Calculated density and volume per atom of crystals of space group P3m1

This table holds calculated density and volume per atom for 11 crystals of space group P3m1. The calculations were done in GPAW at the PBE level.

| crystal | density (g/cm³) | volume per atom (Å³) |
|---|---|---|
| ScAlInN3 | 5.772 | 10.97 |
| TiC | 4.374 | 11.37 |
| AlGa3P2N2 | 4.203 | 16.11 |
| VGaGeC | 5.279 | 16.15 |
| Ta2NbVGe2 | 10.287 | 17.51 |
| Si5Ge5C2 | 3.963 | 18.42 |
| CaSiGe | 3.429 | 22.73 |
| GaIn2As3 | 5.254 | 27.61 |
| Al3GaSb4 | 4.410 | 30.01 |
| Hg3Te2S | 7.372 | 33.37 |
| CuBiTe2 | 6.514 | 33.63 |

The density does not follow the volume per atom in any clear way here. Recall that the density follows from two quantities, the mean atomic mass and the volume per atom, as their quotient. Taking the mass in u and the volume in Å³, one multiplies by 1.6605 to arrive at g/cm³. The highest density in the table belongs to Ta2NbVGe2, at 10.287 g/cm³. The lowest belongs to CaSiGe, at 3.429 g/cm³.